Below are 10 crystals that contain tin. The columns give their density, mean nearest-neighbour distance and formation energy. These values come from PBE calculations in VASP. The mean atomic mass is a property of the formula. The calculations do not produce it.

| crystal | structure | density (g/cm³) | mean nearest-neighbour distance (Å) | mean atomic mass (u) | formation energy (eV/atom) |
|---|---|---|---|---|---|
| Zr10Al3Sn3 | P-62m | 6.37 | 2.8614 | 84 | −0.48 |
| Cu5Ag7Sn3Sb | Pmm2 | 9.11 | 2.8116 | 97 | 0.05 |
| Zn2SnPb | Pm | 8.20 | 2.7974 | 114 | 0.09 |
| MgSnSeS | Pmm2 | 4.30 | 2.6645 | 64 | −0.77 |
| Sc2Ni2Sn | P4/mbm | 6.29 | 2.6301 | 65 | −0.61 |
| Ge3Sn | P6_3mc | 5.20 | 2.5404 | 84 | 0.06 |
| Si4Ge3Sn | Pm | 3.99 | 2.4260 | 56 | 0.07 |
| SnPbO3 | P4/mbm | 8.86 | 2.2017 | 75 | −1.38 |
| VSn3O8 | Immm | 6.18 | 2.0043 | 45 | −1.79 |
| SnSiO4 | Pmma | 2.58 | 1.7187 | 35 | −1.95 |

The mean nearest-neighbour distance ranges from 1.7187 Å to 2.8614 Å. The low end is SnSiO4. The high end is Zr10Al3Sn3. The mean nearest-neighbour distance mostly grows with the mean atomic mass. A few crystals may break this pattern. An exception: Zn2SnPb has a mean atomic mass of 114 u, above the 84 u of Zr10Al3Sn3. Its mean nearest-neighbour distance, 2.7974 Å, is smaller than the 2.8614 Å of Zr10Al3Sn3. Ge3Sn and MgSnSeS are also an exception. Ge3Sn has the higher mean atomic mass, with 84 u against 64 u. Yet its mean nearest-neighbour distance is smaller, with 2.5404 Å against 2.6645 Å.